Computed minimum optical phonon frequency, density of states near the Fermi level and maximum zone-centre phonon frequency without LO shift of crystals of space group P2/m

We ran PBEsol calculations in VASP on 7 crystals of space group P2/m, and the table shows the resulting minimum optical phonon frequency, density of states near the Fermi level and maximum zone-centre phonon frequency without LO shift.

| crystal | min. optical phonon at Γ (cm⁻¹) | DOS within 0.2 eV of the Fermi level (states/eV per atom) | max. phonon at Γ, no LO shift (cm⁻¹) |
|---|---|---|---|
| Ti2SiGe | 99.80 | 0.561 | 353.9 |
| TaNbRu2 | 62.36 | 0.551 | 240.0 |
| Al7Co | 38.90 | 0.471 | 409.4 |
| PtSnTe4 | 27.10 | 0.379 | 171.8 |
| PtSnSe4 | 49.12 | 0.374 | 211.9 |
| AlAg | 67.84 | 0.330 | 268.6 |
| Al2CuPt | 106.25 | 0.322 | 365.4 |

We could not find any clear connection between the density of states near the Fermi level and the minimum optical phonon frequency in these crystals.